Calculated net spin moment per atom, density, mean nearest-neighbour distance and formation energy for crystals of three elements

The numbers below are calculated, not measured: net spin moment per atom, density, mean nearest-neighbour distance and formation energy for 6 crystals of three elements, obtained with r2SCAN in VASP.

```
crystal   structure  net moment per atom (μB)  density (g/cm³)  mean nearest-neighbour distance (Å)  formation energy (eV/atom)
Mg3CoF8        C2/m                      0.25              3.6                                1.978                     -3.4750
Cd5NiO6        P31m                      0.19              6.4                                2.077                     -1.1054
LuMn2Si2     I4/mmm                      0.89              7.4                                2.489                     -0.6089
MnWB4        P2_1/m                      0.44              8.9                                1.891                     -0.2562
CoNi6Sn      P4/mmm                      0.57              9.4                                2.489                     -0.0434
Ga4CoIr3      Im-3m                      0.08             14.0                                2.599                     -0.3890
```

As a rough rule, crystals with a higher density here also tend to have a higher formation energy, though not in every case. Compare Ga4CoIr3 with MnWB4. Although Ga4CoIr3 has the higher density, 14.0 g/cm³ against 8.9 g/cm³, its formation energy of -0.3890 eV/atom is lower than that of MnWB4, -0.2562 eV/atom.